The table lists the volume per atom, lattice parameter b and formation energy of 8 crystals of space group Cm that contain phosphorus, calculated with vdW-DF-cx in SIESTA. The column for mean atomic mass comes from the formula, not from the calculations. The calculations do not tell us if every crystal here can be made. Some of them have not been made and exist only on paper.

```
crystal        volume per atom (Å³)  b (Å)  mean atomic mass (u)  formation energy (eV/atom)
Ga2In4Sb2AsP3                 27.59   4.27                  84.2                       -0.15
TaVWP3                        14.55   3.22                  84.8                       -0.76
AlGa2As2P                     22.63   4.00                  57.9                       -0.40
In6Sb3As2P                    31.72   4.48                 102.9                       -0.10
TaWMoP3                       14.86   3.25                  92.3                       -0.69
TaNbWP3                       15.29   3.28                  91.8                       -0.84
GaInSbP                       27.75   4.26                  84.3                       -0.09
TaReWP3                       14.71   3.24                 107.3                       -0.52
```

Compared pair by pair, the crystal whose lattice parameter b is larger usually has the larger volume per atom too. Ga2In4Sb2AsP3 and GaInSbP go against this tendency. Ga2In4Sb2AsP3 has the larger lattice parameter b (4.27 Å against 4.26 Å), yet its volume per atom is smaller: 27.59 Å³ against 27.75 Å³. In6Sb3As2P has the largest volume per atom in the table, 31.72 Å³, and TaVWP3 has the smallest volume per atom, 14.55 Å³. For the 3 entries that contain indium, the mean volume per atom comes to 29.02 Å³. The other entries average 16.41 Å³.